Calculations with PBE in the unnamed plane-wave code give the density, density of states near the Fermi level and mean nearest-neighbour distance of 9 crystals that contain molybdenum, collected in the table. The mean atomic mass requires no calculation, as the formula determines it.

| crystal | mean atomic mass (u) | density (g/cm³) | DOS within 0.2 eV of the Fermi level (states/eV per atom) | mean nearest-neighbour distance (Å) |
|---|---|---|---|---|
| MoSO (P4/nmm) | 48.0 | 5.2 | 0.527 | 2.261 |
| WMo (CsCl type) | 139.9 | 14.6 | 0.541 | 2.747 |
| Cs2ZnMoF6 (Fm-3m) | 54.1 | 3.8 | 0.766 | 2.382 |
| WMoSi2Ge2 (Cm) | 80.2 | 9.2 | 0.156 | 2.642 |
| Ba2CoMoO6 (Fm-3m) | 52.6 | 6.5 | 0.466 | 2.148 |
| CoMoSi2 (P4/mmm) | 52.8 | 7.0 | 0.732 | 2.537 |
| Ba2MoGeO6 (P4/mmm) | 53.9 | 6.7 | 0.243 | 2.175 |
| ZrWMo2Si4 (Pmm2) | 72.4 | 7.7 | 0.473 | 2.563 |
| W2MoN3 (Cm) | 84.3 | 13.6 | 0.525 | 2.166 |

The density of states near the Fermi level spans from 0.156 states/eV per atom for WMoSi2Ge2 to 0.766 states/eV per atom for Cs2ZnMoF6. Across these crystals, the density of states near the Fermi level does not follow the density in any evident way. A slight overestimate of volume is common with PBE. The resulting densities therefore lie a little below experiment.